## Computed shear modulus, volume per atom, bulk modulus and density for crystals of four elements

For 11 crystals of four elements, the table gives the shear modulus, volume per atom, bulk modulus and density obtained from PET-OMAD-S calculations in UPET 0.3.1.

| crystal | structure | shear modulus (GPa) | volume per atom (Å³) | bulk modulus (GPa) | density (g/cm³) |
|---|---|---|---|---|---|
| Ti2VC2N | P-3m1 | 181.6 | 9.27 | 276 | 5.51 |
| Mg4Te2SeS | P1 | 12.8 | 28.45 | 40 | 3.38 |
| Al2GaSb2N | Imm2 | 36.3 | 21.36 | 69 | 4.94 |
| ScAlGa2N4 | Pm | 77.6 | 11.81 | 172 | 4.70 |
| YNb5VSn6 | Cmm2 | 72.5 | 20.35 | 119 | 8.26 |
| Li2HgSiSe4 | Aem2 | 12.7 | 23.89 | 34 | 4.85 |
| Zn3CdSeS3 | P3m1 | 26.7 | 21.25 | 67 | 4.72 |
| Na2Cd3Se3S | R3m | 12.7 | 26.84 | 37 | 4.48 |
| Ba2NbAlO6 | Fm-3m | 96.3 | 12.55 | 164 | 6.49 |
| ScInAsN | P3m1 | 16.1 | 20.05 | 83 | 5.15 |
| La2Al6AgAu | P4mm | 39.4 | 20.40 | 79 | 6.06 |

Of all entries, Mg4Te2SeS shows the largest volume per atom and Ti2VC2N the smallest, with 28.45 Å³ and 9.27 Å³ respectively. In general, a higher bulk modulus goes with a smaller volume per atom in this table. The tendency does not hold for Mg4Te2SeS and Li2HgSiSe4. Of the two, Mg4Te2SeS has the higher bulk modulus (40 GPa against 34 GPa), while its volume per atom is larger: 28.45 Å³ against 23.89 Å³. On average, the volume per atom is 25.11 Å³ for the 4 crystals that contain selenium and 16.54 Å³ for the rest.